Work function and density of states near the Fermi level for a set of films that contain lithium

Table entries give the work function and density of states near the Fermi level for 11 films that contain lithium. These values come from PBEsol calculations carried out in VASP.

```
crystal,crystal structure,film,work function (eV),DOS within 0.2 eV of the Fermi level (states/eV per atom)
Li3Al2Ga2In(110),–,"9 Å, In at the surface",3.898,0.22
LiAg(110),–,"10 Å, Ag at the surface",3.978,0.32
LiHg(110),CsCl type,11.5 Å,3.761,0.39
LiMg2Pt(110),Heusler,9.0 Å,3.921,0.42
Li5Mg2(110),–,"11 Å, Mg at the surface",3.572,0.54
Li2CuO2(010),Immm,7.4 Å,3.204,0.65
LiNiSeS(11-20),P3m1,5.2 Å,4.809,0.71
Li2ScAg2(110),C2/m,3.5 Å,2.825,0.78
BaCaLi4(10-10),–,"11 Å, Ba at the surface",2.293,0.84
LiHf2Cd(110),–,"9 Å, Li at the surface",3.492,1.07
LiSc(110),P4/mmm,12.5 Å,3.160,1.44
```

A higher density of states near the Fermi level usually goes together with a smaller work function in this table. The tendency does not hold for LiNiSeS(11-20) and LiHg(110). Of the two, LiNiSeS(11-20) has the higher density of states near the Fermi level, at 0.71 states/eV per atom compared with 0.39 states/eV per atom. Its work function, however, is larger: 4.809 eV compared with 3.761 eV. The work function ranges from 2.293 eV for BaCaLi4(10-10) to 4.809 eV for LiNiSeS(11-20).